**Density and mean nearest-neighbour distance of crystals of space group Pmma**

Below are the density and mean nearest-neighbour distance of 13 crystals of space group Pmma. The values are results of PET-OMAD-S calculations carried out with UPET. The mean atomic mass is not a result of the calculations. It follows directly from the chemical formula.

```
crystal     mean atomic mass (u)  density (g/cm³)  mean nearest-neighbour distance (Å)
MgBe                        16.7             1.90                                2.539
TiSiO4                      23.3             1.90                                1.679
ZrSiO4                      30.6             2.20                                1.726
Si3Ge                       39.2             3.16                                2.366
HfSiO4                      45.1             3.30                                1.719
Li2BiSbS4                   59.1             4.86                                2.651
Li4In2SbAs                  56.8             5.10                                2.774
SnSb                       120.2             7.23                                3.042
TiNbRu2                     85.7             9.62                                2.640
TaNbN2                      75.5            12.01                                2.192
TiPt                       121.5            13.39                                2.711
AgW                        145.9            15.16                                2.688
PtW                        189.5            20.90                                2.731
```

The mean atomic mass and the mean nearest-neighbour distance tend to increase together: crystals with a higher mean atomic mass mostly have a larger mean nearest-neighbour distance. The trend is broken by HfSiO4 and MgBe. With 45.1 u, HfSiO4 has a higher mean atomic mass than MgBe with 16.7 u, but the mean nearest-neighbour distance of HfSiO4 (1.719 Å) is smaller than that of MgBe (2.539 Å). The mean nearest-neighbour distance ranges from 1.679 Å for TiSiO4 to 3.042 Å for SnSb.